**Computed minimum direct gap, electron affinity and ionisation energy across films with (001) faces**

Below are 13 films with (001) faces with their minimum direct gap, electron affinity and ionisation energy, as calculated in VASP with HSE06. All geometries were relaxed with PBEsol beforehand.

| crystal | crystal structure | film | minimum direct gap (eV) | electron affinity (eV) | ionisation energy (eV) |
|---|---|---|---|---|---|
| PdRuSi2(001) | P2_1 | 4.7 Å | 0.81 | 4.55 | 5.1 |
| Sc3In2N5(001) | – | 11 Å, In at the surface | 1.37 | 3.26 | 4.4 |
| ZrO2(001) | P4_2/mnm | 9.7 Å | 5.42 | 1.65 | 7.1 |
| Sr2PbSe3(001) | – | 9 Å, Sr at the surface | 1.81 | 2.67 | 4.5 |
| RhAsTe(001) | P2_13 | 6.2 Å | 0.84 | 4.36 | 5.2 |
| PbTe(001) | rock salt | 9.7 Å | 1.19 | 3.54 | 4.7 |
| MgO(001) | rock salt | 4.2 Å | 4.74 | 1.62 | 6.4 |
| Mg6SiSn2(001) | Immm | 21.0 Å | 0.47 | 3.68 | 4.2 |
| Ta2O5(001) | C2/c | 13.4 Å | 4.17 | 5.47 | 9.5 |
| PtSnS(001) | P2_13 | 9.2 Å | 1.23 | 4.37 | 5.5 |
| NaAgCl2(001) | – | 11 Å, Na at the surface | 4.77 | 2.38 | 5.6 |
| HfTiO4(001) | – | 7 Å, O at the surface | 5.04 | 3.53 | 8.2 |
| KNa2I3(001) | – | 10 Å, Na at the surface | 4.50 | 2.34 | 6.8 |

The electron affinity ranges from 1.62 eV for MgO(001) up to 5.47 eV for Ta2O5(001). There is a rough trend that the minimum direct gap is smaller where the electron affinity is larger. Ta2O5(001) and PbTe(001) do not follow this. The electron affinity of Ta2O5(001) is larger (5.47 eV versus 3.54 eV), but its minimum direct gap of 4.17 eV is larger than the 1.19 eV of PbTe(001). The same happens with HfTiO4(001) and KNa2I3(001). Of the two, HfTiO4(001) has the larger electron affinity (3.53 eV vs. 2.34 eV), while its minimum direct gap (5.04 eV) is larger than that of KNa2I3(001) (4.50 eV). PbTe(001) and HfTiO4(001) have nearly the same electron affinity (3.54 eV and 3.53 eV), but clearly different minimum direct gaps (1.19 eV and 5.04 eV).